This table holds calculated work function and surface energy for 14 films that contain aluminium. The calculations used r2SCAN and were run in VASP.

```
crystal           crystal structure    film  work function (eV)  surface energy (J/m²)
Al2NiPt(100)                 I4/mmm   6.2 Å               4.893                   1.50
AlRu(110)                 CsCl type   4.2 Å               4.745                   2.60
AlPd(110)                     P2_13  10.3 Å               4.645                   1.85
Al2Ni(100)                     C2/m   6.4 Å               4.582                   1.15
AlNi(100)                      C2/m  10.7 Å               4.536                   2.12
Al2CoNi(001)                   P2_1  13.7 Å               4.484                   2.70
Al3CuRu(110)                   I4mm   8.8 Å               4.483                   1.38
AlIn2SbP2(11-20)              P-3m1   5.7 Å               4.482                   0.61
TiAlNi2(110)                Heusler   8.2 Å               4.281                   1.99
Al2Cu(111)             antifluorite   9.9 Å               4.229                   1.43
Hf2AlPt2Sb(110)               I-42d   4.4 Å               4.159                   1.84
Zn2Al7(10-10)                 P-31m  16.9 Å               4.114                   0.97
AlCu(11-20)                    R-3m   5.5 Å               4.077                   1.30
Ta2AlC(11-20)              P6_3/mmc   6.1 Å               3.754                   2.90
```

In this table the work function and the surface energy show no clear relation. Al2NiPt(100) and Ta2AlC(11-20) mark the two ends of the work function range. The value is 4.893 eV for Al2NiPt(100) and 3.754 eV for Ta2AlC(11-20). With 4.484 eV and 4.482 eV, the work functions of Al2CoNi(001) and AlIn2SbP2(11-20) nearly match. Their surface energies, 2.70 J/m² and 0.61 J/m², do not.